We calculated the lattice parameters a of 6 crystals of space group R3c with PBE in the unnamed code, and the table summarizes the results. Keep in mind that the mean atomic mass is taken from the formula and is not an outcome of the calculations.

| crystal | a (Å) | mean atomic mass (u) |
|---|---|---|
| ZnSnO3 | 5.341 | 46.42 |
| YNbN3 | 5.631 | 44.77 |
| SnTeO3 | 6.531 | 58.86 |
| LiTaO3 | 5.192 | 47.18 |
| PbZrO3 | 5.912 | 69.28 |
| LiNbO3 | 5.190 | 29.57 |

The lattice parameter a and the mean atomic mass tend to go together in this table: a larger lattice parameter a usually comes with a higher mean atomic mass. Compare YNbN3 with LiTaO3. Although YNbN3 has the larger lattice parameter a (5.631 Å versus 5.192 Å), its mean atomic mass of 44.77 u is lower than the 47.18 u of LiTaO3. The lattice parameter a is largest for SnTeO3 (6.531 Å) and smallest for LiNbO3 (5.190 Å). Compare LiTaO3 and LiNbO3. Their lattice parameters a are almost equal, 5.192 Å and 5.190 Å, while the mean atomic mass is 47.18 u for LiTaO3 and 29.57 u for LiNbO3.